## Results for crystals of space group P-6m2 that contain oxygen: Debye temperature and elastic constant C12

MACE-MPA-0 calculations in MACE give the Debye temperature and elastic constant C12 shown below for 13 crystals of space group P-6m2 that contain oxygen. The column of mean atomic mass needs no calculation, since the formula fixes it.

| crystal | elastic Debye temperature (K) | C12 (GPa) | mean atomic mass (u) |
|---|---|---|---|
| Sc2CdSnO6 | 280.69 | 186.75 | 41.7 |
| Sc2AlInO6 | 545.64 | 154.87 | 32.8 |
| Y2Te2O | 120.45 | 59.61 | 89.8 |
| ScAlBi2O6 | 348.31 | 116.40 | 58.6 |
| YGaIn2O6 | 395.28 | 153.35 | 48.4 |
| La2InBiO6 | 315.55 | 102.12 | 69.8 |
| KCa4AsO3 | 293.45 | 58.67 | 35.8 |
| ScGaIn2O6 | 473.51 | 140.58 | 44.0 |
| Ga2CuAuO4 | 348.77 | 72.93 | 58.0 |
| ScAlGa2O6 | 525.54 | 202.31 | 30.7 |
| Sc2ZnGeO6 | 446.50 | 145.51 | 32.4 |
| CsCa4AsO3 | 254.61 | 50.85 | 46.2 |
| RbCa4AsO3 | 243.26 | 53.98 | 41.0 |

ScAlGa2O6 shows the highest elastic constant C12 here (202.31 GPa), while CsCa4AsO3 shows the lowest (50.85 GPa). A higher Debye temperature mostly goes with a higher elastic constant C12.

One case against the tendency is ScGaIn2O6 versus Sc2CdSnO6: Debye temperature 473.51 K against 280.69 K, but elastic constant C12 140.58 GPa against 186.75 GPa, so the elastic constant C12 of ScGaIn2O6 is lower. In the series KCa4AsO3 58.67 GPa, RbCa4AsO3 53.98 GPa, CsCa4AsO3 50.85 GPa, the elastic constant C12 decreases with each step down the group. Mean elastic constant C12: 157.74 GPa for the 6 crystals that contain scandium, 78.79 GPa for the others.